## Comparing band gaps among crystals that contain tin

For 21 crystals that contain tin, the band gaps were computed with HSE06. The program used was VASP. The table summarises the results. The geometry of each crystal was fixed in advance by a relaxation with PBE+D3(BJ). Unlike the other columns, the mean atomic mass does not come from the calculations but from the formula of each crystal.

| crystal | structure | band gap (eV) | mean atomic mass (u) |
|---|---|---|---|
| PtSn2Te3SeS2 | P3m1 | 0.00 | 106.5 |
| GeSn2Te3SeS2 | P3m1 | 0.00 | 92.9 |
| PtSnTe4 | P-3m1 | 0.00 | 137.4 |
| TiSn2Te6 | P-3m1 | 0.00 | 116.8 |
| TiSnSe4 | P2/m | 0.00 | 80.4 |
| Mo3SnSe3S5 | P3m1 | 0.48 | 67.0 |
| PtSn2Se2S4 | P3m1 | 0.71 | 79.9 |
| Sn3PbO4 | Pmm2 | 0.75 | 78.4 |
| TiSn3SeS7 | P3m1 | 0.78 | 58.9 |
| Zr2HfSnS8 | P2/m | 0.84 | 61.3 |
| GeSnSe2S2 | P2/m | 0.86 | 68.9 |
| Zn3CdSn2O6 | Pmm2 | 0.94 | 53.5 |
| Sn3Se4S2 | P-3m1 | 1.21 | 81.8 |
| SnPbI6 | R3 | 1.23 | 135.9 |
| SnSeS | Pmn2_1 | 1.26 | 76.6 |
| Sn3Se2S4 | P3m1 | 1.49 | 71.4 |
| CdSnO2 | I4mm | 1.56 | 65.8 |
| GeSnS4 | P2/m | 1.63 | 53.3 |
| Sn2SeS3 | P2/m | 1.71 | 68.8 |
| GeSn3S8 | P2/m | 1.75 | 57.1 |
| SnCl4 | P2/c | 3.61 | 52.1 |

Compare Sn3Se4S2 with SnPbI6. With a band gap of 1.21 eV and 1.23 eV respectively, they are very close in this respect, whereas the mean atomic mass is 81.8 u for Sn3Se4S2 and 135.9 u for SnPbI6. There is a general tendency for the mean atomic mass to be lower where the band gap is larger. The trend does not hold for SnPbI6 and Mo3SnSe3S5. Although the band gap of SnPbI6 is larger (1.23 eV compared with 0.48 eV), its mean atomic mass of 135.9 u is higher than the 67.0 u of Mo3SnSe3S5.